Each of the 13 crystals of three elements in the table was calculated with RPBE in SIESTA 5.4.2, and the rows give the resulting Fermi velocity and density of states near the Fermi level.

<table>
<tr><th>crystal</th><th>structure</th><th>mean Fermi velocity (×10⁵ m/s)</th><th>DOS within 0.2 eV of the Fermi level (states/eV per atom)</th></tr>
<tr><td>GePbC2</td><td>R3m</td><td>6.352</td><td>0.33</td></tr>
<tr><td>NbWMo</td><td>I4mm</td><td>7.662</td><td>0.43</td></tr>
<tr><td>NbWMo2</td><td>Imm2</td><td>7.268</td><td>0.47</td></tr>
<tr><td>CaLiZn2</td><td>F-43m</td><td>4.747</td><td>0.58</td></tr>
<tr><td>TiNbMo2</td><td>Imm2</td><td>4.105</td><td>0.91</td></tr>
<tr><td>NbGe2Sn</td><td>P-4m2</td><td>3.335</td><td>0.80</td></tr>
<tr><td>NbIrRu2</td><td>Heusler</td><td>2.239</td><td>2.12</td></tr>
<tr><td>TiAl2Ag</td><td>Heusler</td><td>2.862</td><td>0.82</td></tr>
<tr><td>NbVMo</td><td>I4mm</td><td>4.151</td><td>1.07</td></tr>
<tr><td>TaNbC</td><td>R3m</td><td>3.541</td><td>0.68</td></tr>
<tr><td>NbSiC2</td><td>P-4m2</td><td>3.344</td><td>0.67</td></tr>
<tr><td>TiAlNi2</td><td>Heusler</td><td>2.965</td><td>0.89</td></tr>
<tr><td>TiNi2Pt</td><td>Heusler</td><td>2.597</td><td>0.77</td></tr>
</table>

In most pairs of crystals, the one with the higher density of states near the Fermi level has the lower Fermi velocity. The density of states near the Fermi level of NbVMo is higher than that of TiNi2Pt, 1.07 states/eV per atom compared with 0.77 states/eV per atom, and still its Fermi velocity is higher: 4.151 ×10⁵ m/s for NbVMo, 2.597 ×10⁵ m/s for TiNi2Pt. No crystal here exceeds NbIrRu2 in density of states near the Fermi level, which reaches 2.12 states/eV per atom, and none falls below GePbC2, which comes to 0.33 states/eV per atom.